**Survey of formation energy, minimum direct gap, volume per atom and density across crystals of space group P2_1/m that contain oxygen**

The 8 crystals of space group P2_1/m that contain oxygen considered here were each calculated with rev-vdW-DF2, using VASP, and their formation energy, minimum direct gap, volume per atom and density are collected in the table.

\begin{tabular}{lrrrr}
\hline
crystal & formation energy (eV/atom) & minimum direct gap (eV) & volume per atom (Å³) & density (g/cm³) \\
\hline
ScHO2 & -2.740 & 4.18 & 9.02 & 3.590 \\
MoO3 & -2.082 & 2.64 & 12.75 & 4.686 \\
MgSnO2 & -1.995 & 2.34 & 16.18 & 4.490 \\
Pb3SO6 & -1.482 & 2.91 & 16.53 & 7.530 \\
SnPb2O3 & -1.322 & 1.84 & 19.65 & 8.183 \\
PbSeO3 & -1.169 & 2.87 & 15.95 & 6.959 \\
Pb3TeO6 & -1.165 & 1.21 & 18.23 & 7.699 \\
Pb3SeO6 & -1.148 & 2.24 & 17.38 & 7.609 \\
\hline
\end{tabular}

With a density of 8.183 g/cm³, SnPb2O3 stands at the top of the set. ScHO2 stands at the bottom, with 3.590 g/cm³. Crystals with a larger volume per atom tend to have a higher density as well, although the trend is not without exceptions.

MgSnO2 and MoO3 go against this tendency. MgSnO2 has the larger volume per atom of the two (16.18 Å³ against 12.75 Å³). Yet its density is lower: 4.490 g/cm³ against 4.686 g/cm³. Dividing the mean atomic mass in u by the volume per atom in Å³ and multiplying the result by 1.6605 gives the density in g/cm³. With volume per atom values of 16.18 Å³ and 15.95 Å³, MgSnO2 and PbSeO3 are almost indistinguishable in this respect, whereas their density values, 4.490 g/cm³ and 6.959 g/cm³, are clearly distinct. The mean density is 7.596 g/cm³ for the 5 entries that contain lead and 4.255 g/cm³ for all other entries. In the sequence Pb3SO6 7.530 g/cm³, Pb3SeO6 7.609 g/cm³, Pb3TeO6 7.699 g/cm³, only one element changes, descending one group of the periodic table, and each step raises the density.